Here we consider 7 crystals of three elements and report their bulk modulus, Poisson's ratio and Debye temperature, which were calculated at the PET-MAD-S 1.6 level with UPET.

| crystal | bulk modulus (GPa) | Poisson's ratio | elastic Debye temperature (K) |
|---|---|---|---|
| CuAuSn2 (R3) | 82.7 | 0.37 | 190 |
| GeSn2Pb (Pmm2) | 41.6 | 0.31 | 174 |
| HfSiGe (Fdd2) | 117.4 | 0.21 | 386 |
| LiBiF6 (R-3) | 20.7 | 0.12 | 279 |
| Nb4As3P (C2) | 159.4 | 0.26 | 443 |
| PdPtBr8 (Imm2) | 27.0 | 0.38 | 126 |
| TaV3B4 (Cm) | 248.6 | 0.16 | 792 |

- The highest Debye temperature in the table belongs to TaV3B4 (792 K), and the lowest to PdPtBr8 (126 K).
- In most cases, a crystal with a higher bulk modulus than another also has a higher Debye temperature.
- An example of an exception is provided by GeSn2Pb and LiBiF6. The bulk modulus is higher for GeSn2Pb (41.6 GPa) than for LiBiF6 (20.7 GPa), but the Debye temperature is lower for GeSn2Pb, at 174 K against 279 K.